## Crystals of space group R3m that contain antimony: calculated formation energy, minimum direct gap and effective hole mass

For 6 crystals of space group R3m that contain antimony, the formation energy, minimum direct gap and effective hole mass were calculated in VASP at the r2SCAN+D3(BJ) level and are listed below.

| crystal | formation energy (eV/atom) | minimum direct gap (eV) | hole mass (mₑ) |
|---|---|---|---|
| BiSbTe2Se | −0.27 | 0.347 | 0.14 |
| BiSbSe3 | −0.35 | 0.380 | 0.24 |
| Bi2Sb2Te5Se | −0.22 | 0.471 | 0.17 |
| InSbSe3 | −0.48 | 0.767 | 0.51 |
| Al3In2Sb5 | −0.20 | 1.089 | 0.15 |
| ScSbSe3 | −1.10 | 1.116 | 0.69 |

Formation energy ranges from −1.10 eV/atom for ScSbSe3 up to −0.20 eV/atom for Al3In2Sb5. Where formation energy is higher, effective hole mass is usually smaller.

One exception: Bi2Sb2Te5Se has the higher formation energy (−0.22 eV/atom against −0.27 eV/atom for BiSbTe2Se), yet its effective hole mass (0.17 mₑ) is larger than that of BiSbTe2Se (0.14 mₑ). Splitting the table, the 3 crystals that contain bismuth average −0.28 eV/atom in formation energy, while the remaining ones average −0.59 eV/atom.